Calculated volume per atom, density and minimum optical phonon frequency of crystals of space group Pm

Using the unnamed code with PBEsol, I obtained the volume per atom, density and minimum optical phonon frequency of 10 crystals of space group Pm, listed in the table below.

```
crystal      volume per atom (Å³)  density (g/cm³)  min. optical phonon at Γ (cm⁻¹)
Ta2WCN2                     11.15             14.5                              134
Zr2TiNiSi4                  15.15              5.5                              129
Si3C                        14.69              2.7                              107
Ga2In2As3N                  21.76              5.8                               42
In2AsP                      26.75              5.2                               40
Ga2In2SbAs3                 26.79              5.5                               38
Ba2SrTi3O9                  12.38              5.8                              -53
WSnO5                       13.57              6.7                             -118
TaNbO5                      13.75              6.1                             -164
In3BN4                      12.78              6.7                             -478
```

In general, the density is lower where the volume per atom is larger, though not in every case. The tendency does not hold for Ga2In2SbAs3 and Si3C. The volume per atom of Ga2In2SbAs3 is larger (26.79 Å³, against 14.69 Å³ for Si3C). Its density is higher (5.5 g/cm³, against 2.7 g/cm³). Even with a larger volume per atom, Ga2In2SbAs3 is denser than Si3C. The reason is the mean atomic mass, which is 89 u for Ga2In2SbAs3 and 24 u for Si3C. I also find the tendency broken for WSnO5 and Ba2SrTi3O9. Here WSnO5 has a volume per atom of 13.57 Å³ and Ba2SrTi3O9 one of 12.38 Å³, so the volume per atom of WSnO5 is larger, but the density of WSnO5 is higher, at 6.7 g/cm³ against 5.8 g/cm³. Although WSnO5 has the larger volume per atom, it is the denser of the two because its atoms are heavier on average: 55 u against 43 u for Ba2SrTi3O9. In this set, the density is highest for Ta2WCN2 and lowest for Si3C. Averaged over the 3 crystals that contain nitrogen, the density is 9.0 g/cm³. For the remaining crystals, the mean is 5.4 g/cm³.

The phonon frequencies in this table include negative values, and these represent imaginary frequencies. I read each of them as a sign that the structure is not stable in this form. These calculations do not show whether all of these crystals can be made. Some of them exist only on paper.